Calculated values of the volumes per atom for 15 crystals that contain zirconium are collected in the table. The calculations used PBEsol in Quantum ESPRESSO. Unlike the other columns, the mean atomic mass is not calculated but taken from the formula.

```
crystal       structure  mean atomic mass (u)  volume per atom (Å³)
ZrSiO4             Pmmm                    31                 10.53
ZrAl3            I4/mmm                    43                 17.02
ZrSiS            P4/nmm                    50                 16.56
ZrSi4Ge4SnC2       Pmm2                    53                 18.71
ZrNb3N4            R-3m                    53                 10.79
Sr2ZrHfO6          Amm2                    54                 14.01
BaCaZrHfO6          I-4                    54                 13.65
Zr2SnO3           P-6m2                    58                 13.94
ZrTiSiGe         P2_1/m                    60                 16.42
ZrHf2TiWN5         Imm2                    75                 10.75
ZrHf2C3          I4/mmm                    81                 12.41
ZrTa2C3           P-3m1                    82                 11.46
ZrAlPd2         Heusler                    83                 16.25
ZrW2N3            P-3m1                    83                 10.52
Zr3Hg             Pm-3n                   119                 21.00
```

The mean atomic mass and the volume per atom show no clear relation in this table.